**Calculated surface energy and mean nearest-neighbour distance of films with (001) faces**

We consider 17 films with (001) faces. Their surface energy and mean nearest-neighbour distance, given in the table, are results of MACE-MPA-0 calculations carried out in MACE.

| crystal | crystal structure | film | surface energy (J/m²) | mean nearest-neighbour distance (Å) |
|---|---|---|---|---|
| CsBr(001) | rock salt | 14.4 Å | 0.094 | 3.671 |
| Au(001) | I4/mmm | 7.2 Å | 1.074 | 2.821 |
| WMo(001) | P2_1/m | 15.6 Å | 3.195 | 2.690 |
| TaMo2(001) | Cmcm | 4.5 Å | 2.619 | 2.662 |
| MnAl12(001) | Im-3 | 7.4 Å | 1.106 | 2.617 |
| ZrNi(001) | Cmcm | 8.1 Å | 1.745 | 2.585 |
| MgS(001) | rock salt | 15.5 Å | 0.377 | 2.572 |
| CoIr(001) | C2/m | 12.9 Å | 2.745 | 2.541 |
| OsS2(001) | Pa-3 | 5.6 Å | 1.337 | 2.290 |
| NiSi(001) | Pnma | 13.8 Å | 1.892 | 2.286 |
| Sr2AgO4(001) | I4/mmm | 12.5 Å | 0.618 | 2.201 |
| Zr2TiN3(001) | Immm | 4.7 Å | 2.554 | 2.165 |
| ZrO2(001) | I4_1/amd | 5.4 Å | 1.078 | 2.109 |
| SnO2(001) | Pbcn | 7.9 Å | 1.400 | 2.043 |
| TiB(001) | Pnma | 9.1 Å | 3.044 | 2.032 |
| ZnWO4(001) | P2/c | 7.5 Å | 1.006 | 1.894 |
| SiO2(001) | P4_32_12 | 8.8 Å | 1.901 | 1.598 |

For these crystals, knowing the mean nearest-neighbour distance tells us little about the surface energy. Of the crystals in the table, CsBr(001) has the largest mean nearest-neighbour distance, at 3.671 Å, and SiO2(001) the smallest, at 1.598 Å. The mean nearest-neighbour distance hardly distinguishes SnO2(001) (2.043 Å) from TiB(001) (2.032 Å). The surface energy, however, does: 1.400 J/m² for SnO2(001), 3.044 J/m² for TiB(001).